## The calculated elastic constant C12, elastic constant C44 and minimum optical phonon frequency of a set of crystals of space group P-6m2 that contain copper

The table below lists the elastic constant C12, elastic constant C44 and minimum optical phonon frequency of 10 crystals of space group P-6m2 that contain copper, all calculated with PET-OMat-S in UPET.

<table>
<tr><th>crystal</th><th>C12 (GPa)</th><th>C44 (GPa)</th><th>min. optical phonon at Γ (cm⁻¹)</th></tr>
<tr><td>CoCuPt2</td><td>145.1</td><td>62.8</td><td>54.47</td></tr>
<tr><td>CuPd2Sn</td><td>116.0</td><td>49.0</td><td>128.07</td></tr>
<tr><td>Co3NiCu3Ag</td><td>121.6</td><td>45.3</td><td>82.82</td></tr>
<tr><td>Cu6PtIr</td><td>156.3</td><td>42.5</td><td>75.95</td></tr>
<tr><td>InCu2Sb</td><td>69.8</td><td>41.1</td><td>107.69</td></tr>
<tr><td>MgTiCu2O4</td><td>142.1</td><td>36.7</td><td>54.24</td></tr>
<tr><td>V2CuAuS4</td><td>23.3</td><td>22.1</td><td>40.58</td></tr>
<tr><td>In2CuAg</td><td>87.8</td><td>17.0</td><td>44.79</td></tr>
<tr><td>In2CoNiCu2</td><td>152.2</td><td>10.0</td><td>-49.09</td></tr>
<tr><td>V2CuAuTe4</td><td>32.4</td><td>7.8</td><td>17.29</td></tr>
</table>

As a loose trend, the elastic constant C44 is higher in those crystals whose minimum optical phonon frequency is higher. The comparison of InCu2Sb with CoCuPt2 goes against the trend. With 107.69 cm⁻¹ to 54.47 cm⁻¹, InCu2Sb has the higher minimum optical phonon frequency, but with 41.1 GPa to 62.8 GPa, its elastic constant C44 is the lower of the two. CoCuPt2 and MgTiCu2O4 have almost the same minimum optical phonon frequency, 54.47 cm⁻¹ and 54.24 cm⁻¹, yet their elastic constant C44 differs clearly: 62.8 GPa against 36.7 GPa. Readers scanning the phonon frequencies will find that imaginary values appear as negative numbers. A single one is enough to show that the structure cannot remain stable in this form.